Surface energy and mean nearest-neighbour distance in films with (001) faces

The table lists the surface energy and mean nearest-neighbour distance of 12 films with (001) faces. All values were calculated with SevenNet-l3i5 in SevenNet.

```json
[
  {"crystal": "PtGe(001)", "crystal structure": "Pnma", "film": "9.2 Å", "surface energy (J/m²)": 0.9, "mean nearest-neighbour distance (Å)": 2.52},
  {"crystal": "NbS2(001)", "crystal structure": "rutile", "film": "8.2 Å", "surface energy (J/m²)": 0.7, "mean nearest-neighbour distance (Å)": 2.40},
  {"crystal": "AlCo(001)", "crystal structure": "P2_13", "film": "9.2 Å", "surface energy (J/m²)": 1.8, "mean nearest-neighbour distance (Å)": 2.39},
  {"crystal": "NiAsSe(001)", "crystal structure": "P2_13", "film": "11.8 Å", "surface energy (J/m²)": 0.4, "mean nearest-neighbour distance (Å)": 2.38},
  {"crystal": "Zr2HfN3(001)", "crystal structure": "Immm", "film": "9.7 Å", "surface energy (J/m²)": 2.1, "mean nearest-neighbour distance (Å)": 2.22},
  {"crystal": "Sr2TiO4(001)", "crystal structure": "I4/mmm", "film": "18.8 Å", "surface energy (J/m²)": 0.6, "mean nearest-neighbour distance (Å)": 2.14},
  {"crystal": "SrZrO3(001)", "crystal structure": "Pnma", "film": "5.8 Å", "surface energy (J/m²)": 0.9, "mean nearest-neighbour distance (Å)": 2.11},
  {"crystal": "ZrTi4N5(001)", "crystal structure": "Immm", "film": "15.2 Å", "surface energy (J/m²)": 2.5, "mean nearest-neighbour distance (Å)": 2.08},
  {"crystal": "YNbO4(001)", "crystal structure": "P2/c", "film": "8.0 Å", "surface energy (J/m²)": 0.8, "mean nearest-neighbour distance (Å)": 1.96},
  {"crystal": "HfTiO4(001)", "crystal structure": "P2_1", "film": "10.1 Å", "surface energy (J/m²)": 2.1, "mean nearest-neighbour distance (Å)": 1.96},
  {"crystal": "HfO2(001)", "crystal structure": "rutile", "film": "6.4 Å", "surface energy (J/m²)": 1.5, "mean nearest-neighbour distance (Å)": 1.95},
  {"crystal": "SrMoO4(001)", "crystal structure": "I4_1/a", "film": "12.2 Å", "surface energy (J/m²)": 0.4, "mean nearest-neighbour distance (Å)": 1.93}
]
```

The mean nearest-neighbour distance is almost equal for AlCo(001) (2.39 Å) and NiAsSe(001) (2.38 Å). The surface energy is not: 1.8 J/m² against 0.4 J/m². There is no clear link between the mean nearest-neighbour distance and the surface energy in these data. Crystals that contain hafnium: 3 entries, mean surface energy 1.9 J/m². All others: mean surface energy 1.0 J/m².